# Films with (10-10) faces that contain silicon: work function and surface energy

For 21 films with (10-10) faces that contain silicon I calculated the work function and surface energy with PBEsol, running the calculations in VASP. The table lists the results.

```
crystal	crystal structure	film	work function (eV)	surface energy (J/m²)
TiCoSi(10-10)	P-62m	5.2 Å	3.79	3.157
HfReSi(10-10)	P-62m	6.0 Å	4.25	3.050
TiReSi(10-10)	P-62m	13.7 Å	4.59	3.028
ZrReSi(10-10)	P-62m	12.0 Å	4.06	3.006
NbReSi(10-10)	P-62m	17.7 Å	4.53	2.872
MgSiN2(10-10)	R-3m	4.1 Å	3.52	2.812
MnAl2Si(10-10)	P6_3/mmc	10.3 Å	4.52	2.335
NiRuSi(10-10)	P-62m	11.5 Å	5.04	2.277
Co2NiSi6(10-10)	P-3m1	13.0 Å	4.93	2.135
ScCuSi(10-10)	P-62m	11.0 Å	3.22	2.017
CoNiSi4(10-10)	R-3m	5.4 Å	4.84	2.004
PdPtSi(10-10)	P-62m	5.6 Å	4.97	1.896
CoNi2Si6(10-10)	P-3m1	6.6 Å	4.88	1.876
Pt2Si(10-10)	P-62m	5.6 Å	5.23	1.856
ScHfSi(10-10)	P6_3/mmc	12.1 Å	3.43	1.757
TaSiC2(10-10)	P6_3mc	13.9 Å	4.81	1.709
Pd6Si2Ge(10-10)	P-62m	17.0 Å	4.79	1.699
Mg2PtSi(10-10)	P6_3/mmc	7.4 Å	3.71	1.560
HfSi(10-10)	NiAs type	9.6 Å	4.51	1.520
TiSi(10-10)	NiAs type	5.9 Å	4.46	1.486
Si2GeC(10-10)	P6_3mc	8.8 Å	5.05	0.667
```

I find the highest surface energy for TiCoSi(10-10) (3.157 J/m²) and the lowest surface energy for Si2GeC(10-10) (0.667 J/m²). Knowing the work function of a crystal in this table tells little about its surface energy. The work function hardly differs between TiReSi(10-10) and HfSi(10-10), at 4.59 eV and 4.51 eV, yet the surface energy is 3.028 J/m² for TiReSi(10-10) and 1.520 J/m² for HfSi(10-10). Averaged over the 4 crystals that contain rhenium, the surface energy is 2.989 J/m². For the rest it is 1.927 J/m².